For 6 crystals of space group Fmm2 that contain antimony we calculated the band gap, density and lattice parameter c with PBE in GPAW 26.7.0, and the table collects those values.

| crystal | band gap (eV) | density (g/cm³) | c (Å) |
|---|---|---|---|
| Ni8BiSbAs6 | 0.00 | 8.3 | 13.078 |
| AlGaIn2Sb4 | 0.00 | 5.1 | 12.790 |
| Al2GaInSb2As2 | 0.21 | 4.7 | 12.133 |
| Al2Ga2Sb3As | 0.31 | 4.6 | 12.175 |
| Al2Ga2SbAs3 | 0.57 | 4.4 | 11.711 |
| Ca2Cd2SbAsI2 | 1.13 | 3.7 | 13.585 |

If you sort by density, the band gap mostly goes down, so a higher density tends to come with a smaller band gap.